### Calculated shear modulus and lattice parameter a of crystals with the rock-salt structure

For this report, the shear modulus and lattice parameter a of 17 crystals with the rock-salt structure were calculated with PBE using CP2K 2026.2, and the results are collected in the following table.

```
crystal  shear modulus (GPa)  a (Å)
PbTe                      25  6.569
SnSb                      25  6.226
SrS                       33  6.089
SnS                       32  5.886
CdSe                      28  5.766
ZrGe                      46  5.492
ScAs                      54  5.489
HfAs                      61  5.422
ZrS                       56  5.235
HfP                       81  5.231
SrO                       56  5.231
PtSi                      27  5.052
InC                       57  4.849
NiS                       52  4.735
TaC                      224  4.459
TaN                      124  4.394
WC                       178  4.367
```

There is a tendency in the table for a higher shear modulus to go together with a smaller lattice parameter a, even if not every crystal fits it. An example that breaks the trend is ScAs, whose shear modulus of 54 GPa is higher than the 27 GPa of PtSi, but whose lattice parameter a of 5.489 Å is larger than the 5.052 Å of PtSi. Among the 3 crystals that contain carbon, the shear modulus averages 153 GPa, whereas the other crystals average 50 GPa.